# Crystals of space group Pmm2 compared by minimum direct gap and volume per atom

The table below lists the minimum direct gap and volume per atom of 10 crystals of space group Pmm2, all calculated with r2SCAN in VASP 6.6.1.

| crystal | minimum direct gap (eV) | volume per atom (Å³) |
|---|---|---|
| CaMgAsI | 1.776 | 36.4 |
| CdPbSeS | 1.635 | 32.1 |
| AlGa2InSb4 | 0.527 | 30.6 |
| Zn2Cd2Te2SeS | 0.965 | 27.8 |
| In3AsP2 | 0.664 | 26.6 |
| Si4Ge3Sn | 0.622 | 22.7 |
| Si11Sn | 0.493 | 21.1 |
| KGaSO | 0.561 | 20.5 |
| Si11Ge | 0.877 | 20.3 |
| KHf2BiO6 | 3.867 | 14.0 |

The largest volume per atom in the table belongs to CaMgAsI, at 36.4 Å³, and the smallest to KHf2BiO6, at 14.0 Å³. The volume per atom and the minimum direct gap show no obvious connection across these crystals.